Below are band gaps of 8 crystals of space group Imm2 that contain antimony. None of the values is measured. They were computed in GPAW with PBEsol. Before these calculations, each structure was relaxed with PBE. The mean atomic mass is not a calculated result. It follows from the formula.

\begin{tabular}{lrr}
\hline
crystal & mean atomic mass (u) & band gap (eV) \\
\hline
In3SbAsP & 95 & 0.00 \\
Ga3Sb2As & 88 & 0.00 \\
Ga5Sb2As2P & 77 & 0.00 \\
In5Sb2As2P & 100 & 0.00 \\
AlGa2Sb3 & 89 & 0.18 \\
Al2Ga3Sb5 & 87 & 0.27 \\
Al5Sb2As2P & 56 & 0.55 \\
Al5Sb2As3 & 60 & 0.75 \\
\hline
\end{tabular}

The trend is negative. A higher mean atomic mass usually comes with a smaller band gap. The trend fails for AlGa2Sb3 and Ga5Sb2As2P. By mean atomic mass, AlGa2Sb3 is ahead: 89 u against 77 u. By band gap, the result is larger for AlGa2Sb3: 0.18 eV against 0.00 eV. The 4 crystals that contain aluminium have a mean band gap of 0.44 eV. The others average 0.00 eV.